Calculated lattice parameter a and density of states near the Fermi level of crystals of space group I4_1md

Listed below are the lattice parameter a and density of states near the Fermi level of 9 crystals of space group I4_1md, as calculated in VASP with r2SCAN.

| crystal | a (Å) | DOS within 0.2 eV of the Fermi level (states/eV per atom) |
|---|---|---|
| VS | 3.1130 | 0.809 |
| TaS | 3.3135 | 0.462 |
| NbS | 3.3213 | 0.544 |
| MoAs | 3.3451 | 0.663 |
| WAs | 3.3563 | 0.589 |
| LaIrP | 4.1655 | 0.584 |
| LaNiSi | 4.1882 | 0.736 |
| LaAlGe | 4.3728 | 0.188 |
| LaMgGe | 4.4649 | 0.695 |

The lattice parameter a does not appear to follow the density of states near the Fermi level in any consistent way across this set of crystals. As one element is replaced by its heavier group neighbours (VS 0.809 states/eV per atom, NbS 0.544 states/eV per atom, TaS 0.462 states/eV per atom), the density of states near the Fermi level declines steadily. The highest density of states near the Fermi level in the table belongs to VS, at 0.809 states/eV per atom, while the lowest is that of LaAlGe, at 0.188 states/eV per atom.